Substitution energy, distance to the site's neighbours, maximum gap near the Fermi level and change in volume per atom across point defects in crystals that contain selenium

The table below lists the substitution energy, distance to the site's neighbours, maximum gap near the Fermi level and change in volume per atom of 11 point defects in crystals that contain selenium, calculated with r2SCAN+D3(BJ) in VASP 6.6.1.

| crystal | crystal structure | defect | substitution energy (eV) | mean distance to neighbours (Å) | max. gap near the Fermi level (eV) | change in volume (%) |
|---|---|---|---|---|---|---|
| PtSnSe2S2 | P2/m | Al-doped, cell of 24 atoms | -0.8 | 2.52 | 0.89 | -2.4 |
| Sn2Se3S | P2/m | Br-doped, cell of 24 atoms | -0.2 | 2.90 | 0.71 | 1.8 |
| SnSe2 | CdI2 type | Lu-doped, cell of 27 atoms | -2.7 | 2.79 | 0.62 | -0.9 |
| W2Se3S | P3m1 | Bi-doped, cell of 24 atoms | 5.3 | 2.69 | 0.28 | 5.5 |
| W3MoSe8 | P-6m2 | Sb-doped, cell of 36 atoms | 2.4 | 2.74 | 0.74 | 0.5 |
| Hf2Se3S | P-3m1 | P-doped, cell of 36 atoms | 2.8 | 2.52 | 0.74 | -0.9 |
| In2TeSe | P6_3mc | Si-doped, cell of 32 atoms | 2.0 | 2.43 | 0.25 | -1.3 |
| MoSeS | P-6m2 | Cl-doped, cell of 24 atoms | 0.6 | 2.49 | 0.75 | -1.2 |
| InSe | R3m | Cd-doped, cell of 28 atoms | 0.9 | 2.69 | 0.62 | -1.0 |
| HfSeS | P2_1/m | Te-doped, cell of 24 atoms | 1.5 | 2.86 | 0.91 | 2.8 |
| BiSb3Te3Se3 | R3m | S-doped, cell of 30 atoms | -0.1 | 2.67 | 0.43 | -1.3 |

We can see a general tendency here: where the change in volume per atom is larger, the distance to the site's neighbours is mostly larger as well. Bi-doped W2Se3S is one case that doesn't fit. Its change in volume per atom of 5.5 % is larger than the -0.9 % of Lu-doped SnSe2. Its distance to the site's neighbours of 2.69 Å is smaller than the 2.79 Å of Lu-doped SnSe2. In the table, Bi-doped W2Se3S has the largest change in volume per atom and Al-doped PtSnSe2S2 the smallest, with values of 5.5 % and -2.4 % respectively.